The table lists the band gaps of 6 crystals of space group Pmmn, calculated with mBJ in VASP. The structures used here are those relaxed with r2SCAN. Unlike the other columns, the mean atomic mass comes from the formula alone.

| crystal | mean atomic mass (u) | band gap (eV) |
|---|---|---|
| MgHgO2 | 64 | 0.4 |
| MgCdO2 | 42 | 2.8 |
| MgZnO2 | 30 | 4.2 |
| K3AuGe4 | 76 | 1.2 |
| CaMgO2 | 24 | 6.0 |
| K3AuSi4 | 53 | 1.2 |

The band gap ranges from 0.4 eV for MgHgO2 to 6.0 eV for CaMgO2. Mean atomic mass and band gap tend to run opposite ways: a higher mean atomic mass mostly means a smaller band gap. K3AuGe4 is an exception: its mean atomic mass is higher than that of MgHgO2 (76 u against 64 u), yet its band gap is larger (1.2 eV against 0.4 eV). Series with one element going down a group: MgZnO2 4.2 eV, MgCdO2 2.8 eV, MgHgO2 0.4 eV. The band gap falls throughout.